# A look at density and mean nearest-neighbour distance in crystals of three elements

Calculations with PBEsol, run in Quantum ESPRESSO 7.5, supplied the density and mean nearest-neighbour distance of the 17 crystals of three elements collected in the table below. Unlike the other columns, the mean atomic mass needs no calculation of this kind, since it comes straight from the formula.

| crystal | density (g/cm³) | mean nearest-neighbour distance (Å) | mean atomic mass (u) |
|---|---|---|---|
| NiPtRu2 (Cm) | 14.449 | 2.5834 | 114 |
| HfRhSi (P-62m) | 11.135 | 2.5556 | 103 |
| HgCdSe2 (P4/mmm) | 8.648 | 2.8252 | 118 |
| NiMoP (P-62m) | 8.052 | 2.4177 | 62 |
| SrPd2P2 (I4/mmm) | 7.011 | 2.5209 | 72 |
| MnHgTe2 (P-4m2) | 6.567 | 2.7254 | 128 |
| Mn5ZnO8 (F-43m) | 5.711 | 1.9418 | 33 |
| La4P3Se (Pm-3m) | 5.636 | 2.9922 | 91 |
| Al8Cu3Ir (C2) | 5.635 | 2.4909 | 50 |
| NbAsO4 (Cmmm) | 5.408 | 1.9993 | 39 |
| Li2AgF3 (P-3m1) | 5.008 | 2.0859 | 30 |
| Al2TeS (P4/mmm) | 4.226 | 2.7580 | 53 |
| MgCuF3 (cubic perovskite) | 4.216 | 2.0843 | 29 |
| TiVO4 (I-4m2) | 4.122 | 1.9094 | 27 |
| Sr4Cl7F (P-43m) | 3.269 | 2.9055 | 51 |
| BeSiN2 (Pna2_1) | 3.238 | 1.7461 | 16 |
| Li6CoCl8 (Fm-3m) | 2.474 | 2.4698 | 26 |

At one end of the range stands La4P3Se, whose mean nearest-neighbour distance of 2.9922 Å is the largest here. At the other end is BeSiN2, with 1.7461 Å. There is a general trend linking the two properties. Crystals whose mean nearest-neighbour distance is larger mostly have a mean atomic mass that is higher too.

Not every crystal follows suit. Although Sr4Cl7F exceeds HfRhSi in mean nearest-neighbour distance, with 2.9055 Å against 2.5556 Å, its mean atomic mass of 51 u is lower than that of HfRhSi, which is 103 u. The same kind of departure appears for La4P3Se and MnHgTe2. Here La4P3Se is the crystal with the larger mean nearest-neighbour distance, at 2.9922 Å rather than 2.7254 Å, but its mean atomic mass, 91 u, is lower than the 128 u of MnHgTe2. Although MnHgTe2 and Al2TeS share almost the same mean nearest-neighbour distance, namely 2.7254 Å and 2.7580 Å, they differ markedly in mean atomic mass, with 128 u and 53 u.